Calculated densities of crystals of two elements

The table lists the densities of 10 crystals of two elements, calculated with PBE+D3(BJ) in the unnamed plane-wave code. The mean atomic mass is not a calculated result. It follows from the formula.

\begin{tabular}{lrr}
\hline
crystal & mean atomic mass (u) & density (g/cm³) \\
\hline
InSe (P6\_3/mmc) & 96.9 & 5.45 \\
PtC2 (R-3m) & 73.0 & 11.96 \\
SiSe2 (Ibam) & 62.0 & 3.81 \\
TcN2 (fluorite) & 41.7 & 7.35 \\
TiS3 (P2\_1/m) & 36.0 & 3.36 \\
CuF2 (CdCl2 type) & 33.8 & 4.66 \\
TiAl3 (Pmm2) & 32.2 & 3.43 \\
LaB6 (Pm-3m) & 29.1 & 4.82 \\
Si3N4 (I-43d) & 20.0 & 3.47 \\
BN (P6\_3/mmc) & 12.4 & 2.29 \\
\hline
\end{tabular}

Density ranges from 2.29 g/cm³ for BN to 11.96 g/cm³ for PtC2. The tendency is clear but not strict: a higher mean atomic mass usually means a higher density. TiS3 goes against this: its mean atomic mass is higher than that of LaB6 (36.0 u against 29.1 u), yet its density is lower (3.36 g/cm³ against 4.82 g/cm³). Although the atoms of TiS3 are heavier, it is less dense than LaB6, since each atom occupies more volume, 17.8 Å³ against 10.0 Å³.